Listed below are 15 crystals of space group P3m1 that contain carbon together with their density, density of states near the Fermi level and lattice parameter a. Each value is the result of a WC calculation performed in SIESTA 5.4.2.

```
crystal   density (g/cm³)  DOS within 0.2 eV of the Fermi level (states/eV per atom)   a (Å)
Ge2Pb5C3              8.7                                                      0.293  3.7215
Hf3Ti3C4              8.8                                                      0.396  3.1754
NbVC                  7.0                                                      0.575  3.0086
Si7C                  2.4                                                      0.101  3.6552
Ge5C                  5.3                                                      0.088  3.8050
Si2GeC                3.8                                                      0.242  3.4395
VMoSi2C4              4.6                                                      0.474  3.1130
Ge2Sn5C3              6.2                                                      0.238  3.5683
GeSnC                 6.1                                                      0.374  3.3217
Si5Ge2C3              3.9                                                      0.209  3.0773
TiNbCN                6.5                                                      0.737  2.9734
GePbC                 8.2                                                      0.323  3.3616
HfMoCN               11.5                                                      0.357  3.0078
NbWC                 12.2                                                      0.361  3.0844
HfTiCN                9.6                                                      0.396  3.0842
```

- The density of states near the Fermi level ranges from 0.088 states/eV per atom for Ge5C to 0.737 states/eV per atom for TiNbCN.
- Crystals with a larger lattice parameter a tend to have a lower density of states near the Fermi level, although the relation is not strict.
- Not every pair follows the trend, however. VMoSi2C4 has a larger lattice parameter a than HfMoCN, with 3.1130 Å compared with 3.0078 Å, but its density of states near the Fermi level of 0.474 states/eV per atom is higher than the 0.357 states/eV per atom of HfMoCN.